Using VASP 6.6.1 and r2SCAN, we calculated the density, Young's modulus, transverse speed of sound and band gap of 7 crystals of three elements, and the table that follows lists them for each crystal.

| crystal | structure | density (g/cm³) | Young's modulus (GPa) | transverse speed of sound (km/s) | band gap (eV) |
|---|---|---|---|---|---|
| Rb2PtH6 | Fm-3m | 4.013 | 19.95 | 1.386 | 4.4 |
| AlGa2N3 | P-3m1 | 6.391 | 435.32 | 5.295 | 2.3 |
| Si6Ge5C | P31m | 3.968 | 177.00 | 4.316 | 0.4 |
| K2NiAs2 | Cmcm | 3.609 | 35.14 | 1.966 | 0.4 |
| Hf3AlN | Cmcm | 11.581 | 268.72 | 3.070 | 0.0 |
| LaMg2Ag | Heusler | 5.185 | 46.18 | 1.826 | 0.0 |
| Al4RhRu3 | Im-3m | 8.042 | 299.77 | 3.820 | 0.0 |

Of all the crystals here, AlGa2N3 has the highest transverse speed of sound (5.295 km/s), while Rb2PtH6 has the lowest (1.386 km/s). Crystals with a higher transverse speed of sound tend to have a higher Young's modulus as well. You can see an exception in Si6Ge5C and Hf3AlN: Si6Ge5C has the higher transverse speed of sound of the two, 4.316 km/s compared with 3.070 km/s, and still its Young's modulus (177.00 GPa) is lower than that of Hf3AlN (268.72 GPa). Averaged over the 3 crystals that contain aluminium, the transverse speed of sound comes to 4.062 km/s, compared with 2.373 km/s for the rest of the table.